Calculated mean nearest-neighbour distance, transverse speed of sound, elastic constant C44 and bulk modulus of crystals that contain aluminium

For 17 crystals that contain aluminium, the mean nearest-neighbour distance, transverse speed of sound, elastic constant C44 and bulk modulus below were calculated with PET-MAD-S 1.6 in UPET.

```
crystal      structure  mean nearest-neighbour distance (Å)  transverse speed of sound (km/s)  C44 (GPa)  bulk modulus (GPa)
Al2InAs2P        I-4m2                                2.461                             3.024      48.71                66.8
TaAl6Cu         P4/mmm                                2.739                             3.103      35.90               115.6
Al4SbAsP2          R3m                                2.429                             3.405      34.82                67.8
ScAl2InN4          R3m                                2.134                             5.103     134.22               229.3
AlAs         rock salt                                2.636                             3.308      42.72                87.0
Li2AlInSe4         I-4                                2.463                             2.110      26.26                35.8
AlGa2N3          P-3m1                                2.067                             5.074     137.71               255.3
Al2Ga2B3As7      I-4m2                                2.254                             3.617      76.18                87.0
Al2InPN2          P3m1                                2.043                             3.818      58.36               123.6
CaAlAs            P3m1                                2.695                             3.096      37.29                50.5
Al5Sb3P2           R3m                                2.497                             2.983      29.92                59.8
ScAlN2           P-4m2                                1.967                             4.514      87.29               167.0
LuAl2GaS6           R3                                2.408                             2.815      34.88                90.7
AlCu         NiAs type                                2.570                             3.074      53.06               106.7
Ti3Nb2Al11        P4mm                                2.761                             4.083      86.06               108.4
AlCuRu2        Heusler                                2.565                             2.994     142.44               209.2
Sc4AlN5           R-3m                                2.189                             6.170     160.19               210.2
```

Sc4AlN5 has the highest transverse speed of sound in the table, 6.170 km/s. Li2AlInSe4 has the lowest transverse speed of sound, 2.110 km/s. Where the elastic constant C44 is higher, the transverse speed of sound tends to be higher as well.

Compare AlCuRu2 and Al4SbAsP2: AlCuRu2 has the higher elastic constant C44 (142.44 GPa, 34.82 GPa), but the lower transverse speed of sound (2.994 km/s, 3.405 km/s). Averaged over the 3 crystals that contain scandium, the transverse speed of sound is 5.262 km/s, against 3.322 km/s for the others.